# Calculated transverse speed of sound and Young's modulus of crystals of space group C2/m

For 10 crystals of space group C2/m, the table gives the transverse speed of sound and Young's modulus as obtained from MACE-MPA-0 calculations carried out with MACE.

| crystal | transverse speed of sound (km/s) | Young's modulus (GPa) |
|---|---|---|
| Ta4VC5 | 4.0 | 507.1 |
| Li2ScSbS4 | 2.8 | 68.2 |
| NbO2 | 2.9 | 111.8 |
| Mg2CuHg3O6 | 1.9 | 79.8 |
| CsNdNi4As4 | 1.7 | 54.0 |
| Ti2VCrC4 | 5.8 | 468.6 |
| LaYRu4P4 | 3.1 | 181.2 |
| LiLa3Au2O6 | 2.0 | 72.0 |
| Y2ScAg3O6 | 2.4 | 84.8 |
| Al4SiO8 | 5.6 | 270.2 |

- As a rule, though not always, a crystal with a higher transverse speed of sound also has a higher Young's modulus.
- An exception is found in Li2ScSbS4 and Mg2CuHg3O6, where the crystal with the higher transverse speed of sound, Li2ScSbS4 (2.8 km/s against 1.9 km/s), has the lower Young's modulus, 68.2 GPa against 79.8 GPa.
- The highest Young's modulus in the table belongs to Ta4VC5 (507.1 GPa), the lowest to CsNdNi4As4 (54.0 GPa).